This table summarises the mean nearest-neighbour distance, minimum direct gap and lattice parameter b of 16 crystals of space group Amm2. The values are not measured but were calculated with PBE+U in SIESTA 5.4.2. The mean atomic mass given in the table is not a result of the calculations but follows directly from the formula.

```json
[
  {"crystal": "Mg2CrSO8", "mean nearest-neighbour distance (Å)": 1.6600, "mean atomic mass (u)": 22, "minimum direct gap (eV)": 2.75, "b (Å)": 5.41},
  {"crystal": "Mg2CrSeO8", "mean nearest-neighbour distance (Å)": 1.7460, "mean atomic mass (u)": 26, "minimum direct gap (eV)": 2.60, "b (Å)": 5.54},
  {"crystal": "Mg2CrMoO8", "mean nearest-neighbour distance (Å)": 1.7759, "mean atomic mass (u)": 27, "minimum direct gap (eV)": 2.75, "b (Å)": 5.69},
  {"crystal": "CaTiO3", "mean nearest-neighbour distance (Å)": 2.0246, "mean atomic mass (u)": 27, "minimum direct gap (eV)": 2.91, "b (Å)": 5.51},
  {"crystal": "BaTiO3", "mean nearest-neighbour distance (Å)": 2.1335, "mean atomic mass (u)": 47, "minimum direct gap (eV)": 2.40, "b (Å)": 5.73},
  {"crystal": "BaSrZr2O6", "mean nearest-neighbour distance (Å)": 2.2272, "mean atomic mass (u)": 50, "minimum direct gap (eV)": 3.36, "b (Å)": 8.33},
  {"crystal": "Ba2ZrTiO6", "mean nearest-neighbour distance (Å)": 2.1680, "mean atomic mass (u)": 51, "minimum direct gap (eV)": 2.94, "b (Å)": 5.91},
  {"crystal": "Ba2TiSnO6", "mean nearest-neighbour distance (Å)": 2.1753, "mean atomic mass (u)": 54, "minimum direct gap (eV)": 1.85, "b (Å)": 5.88},
  {"crystal": "Ta3VO10", "mean nearest-neighbour distance (Å)": 1.8324, "mean atomic mass (u)": 54, "minimum direct gap (eV)": 2.10, "b (Å)": 7.08},
  {"crystal": "PbTiO3", "mean nearest-neighbour distance (Å)": 2.0542, "mean atomic mass (u)": 61, "minimum direct gap (eV)": 2.33, "b (Å)": 5.65},
  {"crystal": "Ba2TiPbO6", "mean nearest-neighbour distance (Å)": 2.1679, "mean atomic mass (u)": 63, "minimum direct gap (eV)": 0.69, "b (Å)": 6.05},
  {"crystal": "ZrTiPb2O6", "mean nearest-neighbour distance (Å)": 2.0936, "mean atomic mass (u)": 65, "minimum direct gap (eV)": 2.33, "b (Å)": 8.16},
  {"crystal": "Ta3VS10", "mean nearest-neighbour distance (Å)": 2.2510, "mean atomic mass (u)": 65, "minimum direct gap (eV)": 0.53, "b (Å)": 8.37},
  {"crystal": "Zr2TiPb3O9", "mean nearest-neighbour distance (Å)": 2.1131, "mean atomic mass (u)": 66, "minimum direct gap (eV)": 2.72, "b (Å)": 5.83},
  {"crystal": "TiSnPb2O6", "mean nearest-neighbour distance (Å)": 2.0654, "mean atomic mass (u)": 68, "minimum direct gap (eV)": 1.66, "b (Å)": 7.86},
  {"crystal": "HfTiPb2O6", "mean nearest-neighbour distance (Å)": 2.1050, "mean atomic mass (u)": 74, "minimum direct gap (eV)": 2.37, "b (Å)": 8.15}
]
```

Within this set, the largest lattice parameter b belongs to Ta3VS10 (8.37 Å), while the smallest lattice parameter b is found for Mg2CrSO8 (5.41 Å). As a rule, though with some exceptions, the crystals with a higher mean atomic mass are also those with a larger lattice parameter b.

Zr2TiPb3O9 departs from this tendency. Its mean atomic mass is higher than that of BaSrZr2O6 (66 u against 50 u), yet its lattice parameter b is smaller (5.83 Å against 8.33 Å). With a mean atomic mass of 50 u, BaSrZr2O6 closely matches Ba2ZrTiO6 (51 u), but the lattice parameter b of BaSrZr2O6, 8.33 Å, is clearly distinct from the 5.91 Å of Ba2ZrTiO6.